Computed formation energy, Young's modulus, minimum direct gap and lattice parameter c for a set of crystals of space group R-3m that contain tellurium

The table holds formation energy, Young's modulus, minimum direct gap and lattice parameter c for 6 crystals of space group R-3m that contain tellurium. The values come from optB88-vdW calculations run in CP2K.

| crystal | formation energy (eV/atom) | Young's modulus (GPa) | minimum direct gap (eV) | c (Å) |
|---|---|---|---|---|
| KLaTe2 | -1.58 | 41.89 | 2.0 | 24.42 |
| LaTlTe2 | -1.19 | 43.84 | 1.6 | 24.57 |
| CsLaTe2 | -1.59 | 39.23 | 2.0 | 26.69 |
| As2Te2Se | -0.09 | 53.62 | 0.5 | 29.65 |
| Sc2Te2Se | -1.50 | 49.98 | 1.0 | 30.16 |
| Bi2Te2Se | -0.34 | 45.21 | 0.2 | 30.94 |

As a rule, a higher formation energy goes with a higher Young's modulus, though not in every case. An exception: LaTlTe2, with formation energy -1.19 eV/atom, has a Young's modulus of 43.84 GPa, while Sc2Te2Se, with formation energy -1.50 eV/atom, has 49.98 GPa. So LaTlTe2 has the higher formation energy, but its Young's modulus is lower. Mean Young's modulus: 41.65 GPa for the 3 crystals that contain lanthanum, 49.60 GPa for the rest.